The minimum optical phonon frequency and lattice parameter a of 10 crystals with the cubic Laves structure were calculated with CHGNet 0.3.0 in the chgnet package and are tabulated below.

| crystal | min. optical phonon at Γ (cm⁻¹) | a (Å) |
|---|---|---|
| CaAl2 | 108 | 8.01 |
| CaPt2 | 39 | 7.73 |
| YPt2 | -39 | 7.71 |
| ThRu2 | -92 | 7.67 |
| NaPt2 | 57 | 7.64 |
| LiPt2 | 23 | 7.45 |
| YCo2 | 63 | 7.16 |
| LuCo2 | 62 | 7.04 |
| ZrCo2 | 62 | 6.91 |
| TiCo2 | -109 | 6.64 |

Across the table, minimum optical phonon frequency does not follow lattice parameter a in any evident way. The lattice parameter a of ThRu2 (7.67 Å) is close to that of NaPt2 (7.64 Å), while the minimum optical phonon frequency is -92 cm⁻¹ and 57 cm⁻¹ respectively. Among these crystals the minimum optical phonon frequency is highest for CaAl2 (108 cm⁻¹) and lowest for TiCo2 (-109 cm⁻¹). By convention, the table gives imaginary phonon frequencies as negative numbers, and a structure showing one is unstable in this form.